Listed here are 14 crystals of three elements together with their Fermi velocity, density and density of states near the Fermi level, each value having been calculated at the optB88-vdW level in SIESTA.

\begin{tabular}{lrrr}
\hline
crystal & mean Fermi velocity (×10⁵ m/s) & density (g/cm³) & DOS within 0.2 eV of the Fermi level (states/eV per atom) \\
\hline
TiTaMo2 (P2/m) & 3.895 & 10.611 & 1.2 \\
CoCuSe2 (P-4m2) & 2.401 & 5.839 & 1.1 \\
VMoN2 (R-3m) & 3.361 & 7.598 & 0.9 \\
TiAlNi2 (Heusler) & 3.105 & 6.261 & 0.9 \\
RuMoN2 (R-3m) & 4.027 & 9.233 & 0.8 \\
TaNbMo2 (P2/m) & 6.054 & 11.460 & 0.7 \\
TaIr2W (P4/mmm) & 6.089 & 19.882 & 0.7 \\
LuHgSn (half-Heusler) & 5.864 & 10.202 & 0.6 \\
ZrMoN2 (R-3m) & 4.435 & 7.954 & 0.6 \\
CrMoN2 (R-3m) & 3.919 & 7.567 & 0.6 \\
PtIrW2 (Pmm2) & 5.222 & 20.371 & 0.5 \\
TaWMo2 (P2/m) & 7.371 & 14.059 & 0.4 \\
Al2RhIr (Heusler) & 4.288 & 10.489 & 0.4 \\
ZnSnN2 (P-6m2) & 2.641 & 5.629 & 0.3 \\
\hline
\end{tabular}

The Fermi velocity is highest for TaWMo2, with 7.371 ×10⁵ m/s, and lowest for CoCuSe2, with 2.401 ×10⁵ m/s. As a rule, those crystals whose density is higher also have a Fermi velocity that is higher. Not every crystal fits. TiTaMo2 has a higher density than ZrMoN2 (10.611 g/cm³ against 7.954 g/cm³), but a lower Fermi velocity (3.895 ×10⁵ m/s against 4.435 ×10⁵ m/s).